Crystals that contain chlorine: minimum direct gaps

Calculated here with HSE06 in VASP: minimum direct gaps of 14 crystals that contain chlorine, one row per crystal. No relaxation was part of these runs. The structures had already been relaxed with PBEsol. Mean atomic mass comes from the chemical formula, not from the calculations.

| crystal | structure | mean atomic mass (u) | minimum direct gap (eV) |
|---|---|---|---|
| CsCuICl | P4/mmm | 90 | 1.841 |
| Ba2NCl | R-3m | 81 | 1.888 |
| Cs2SnBrCl5 | I4mm | 71 | 3.489 |
| Cs2TiBr2Cl4 | Imm2 | 68 | 2.872 |
| CsInCl4 | P4_2/nmc | 65 | 5.302 |
| Cs2GeCl6 | Fm-3m | 61 | 3.574 |
| RbCl | rock salt | 60 | 6.391 |
| Sr2NCl | R-3m | 56 | 2.880 |
| Sc2BiClO4 | P4/mmm | 50 | 3.650 |
| CsHClF | Ima2 | 47 | 6.634 |
| Ca2NCl | R-3m | 32 | 3.496 |
| CaClF | P4/nmm | 32 | 7.262 |
| KHCl2 | I4/mcm | 28 | 6.944 |
| LiCl | rock salt | 21 | 8.001 |

At the top of the range sits LiCl, with a minimum direct gap of 8.001 eV. CsCuICl is at the bottom with 1.841 eV. There is a general tendency for a larger minimum direct gap to come with a lower mean atomic mass. Compared with Ca2NCl, RbCl has a larger minimum direct gap, 6.391 eV against 3.496 eV, and nevertheless a higher mean atomic mass, 60 u against 32 u. A pair worth recording: Cs2SnBrCl5 and Ca2NCl, nearly matched in minimum direct gap (3.489 eV, 3.496 eV) but clearly apart in mean atomic mass (71 u, 32 u).

Caveat: calculations of this kind say nothing about whether each of these crystals can be made. Some exist only on paper.